**Volume per atom and band gap for a set of crystals that contain lithium**

Listed here are the volume per atom and band gap of 11 crystals that contain lithium. All values were obtained from rev-vdW-DF2 calculations run in CP2K.

```
crystal            volume per atom (Å³)  band gap (eV)
LiMgBi (P4/nmm)                    23.7          0.000
LiAuSb (P-43m)                     22.8          0.000
Li7Pb2 (Cmmm)                      19.4          0.000
Li2InIr (F-43m)                    15.7          0.000
Li2Pd (R3m)                        15.6          0.000
Li3As (Fm-3m)                      14.4          1.208
LiPd2Ge (Heusler)                  14.1          0.000
Li2HCl (R-3m)                      13.2          4.159
Li2AlGaC2 (P-4m2)                  10.1          1.208
LiGaO2 (R-3m)                       9.1          3.650
LiO (P6_3/mmc)                      8.2          2.035
```

The smallest volume per atom is obtained for LiO (8.2 Å³) and the largest volume per atom for LiMgBi (23.7 Å³). Volume per atom and band gap run roughly against each other: the crystals with a larger volume per atom mostly have a smaller band gap. A counterexample is given by Li2HCl and LiO. Although Li2HCl has the larger volume per atom (13.2 Å³ against 8.2 Å³), a larger band gap is obtained for it (4.159 eV against 2.035 eV).